Table of mean nearest-neighbour distance and density for crystals of four elements

In this exercise we work with 14 crystals of four elements, whose mean nearest-neighbour distance and density were computed at the PET-OMat-S level in UPET 0.3.1. The mean atomic mass is not a calculated result: it follows directly from the formula.

| crystal | structure | mean nearest-neighbour distance (Å) | mean atomic mass (u) | density (g/cm³) |
|---|---|---|---|---|
| Mg6TeSe4S | P3m1 | 2.58 | 51.78 | 3.1 |
| CdCu2SiTe4 | Ama2 | 2.62 | 97.25 | 5.6 |
| Mn2AlCo4Ge | P4/mmm | 2.47 | 55.65 | 7.9 |
| MnFeNi2Ge2 | P-3m1 | 2.43 | 62.24 | 8.4 |
| Mn3In2Re3C2 | P-4m2 | 2.19 | 97.71 | 12.0 |
| Cr4AlGaC2 | P-6m2 | 2.14 | 41.09 | 6.1 |
| Zn4CdSe4S | Imm2 | 2.48 | 72.19 | 5.0 |
| Mg2ZnCdTe4 | P3m1 | 2.78 | 92.10 | 4.5 |
| AlNi2Cu4Pt | R-3m | 2.48 | 74.20 | 10.0 |
| TiTaNb2Ru4 | Amm2 | 2.68 | 102.36 | 10.8 |
| ZrHf4Ta3Si8 | Pmm2 | 2.66 | 98.29 | 9.5 |
| ZnSiCS | R3m | 2.05 | 34.38 | 4.0 |
| NaLiCrO4 | Cmcm | 1.81 | 20.85 | 2.7 |
| TiMoSi2Ge2 | F222 | 2.56 | 57.54 | 6.5 |

The mean nearest-neighbour distance ranges from 1.81 Å for NaLiCrO4 up to 2.78 Å for Mg2ZnCdTe4. Mean atomic mass and mean nearest-neighbour distance tend to move together here, a higher mean atomic mass mostly coming with a larger mean nearest-neighbour distance. Mn3In2Re3C2 runs against this trend. Its mean atomic mass is higher than that of Mg6TeSe4S (97.71 u against 51.78 u), yet its mean nearest-neighbour distance is smaller (2.19 Å against 2.58 Å). Similar mean atomic mass does not guarantee similar mean nearest-neighbour distance, as Mn3In2Re3C2 (97.71 u, 2.19 Å) and ZrHf4Ta3Si8 (98.29 u, 2.66 Å) show.

Keep in mind that some of these crystals exist only on paper, and calculations like these do not tell us whether all of them can be made.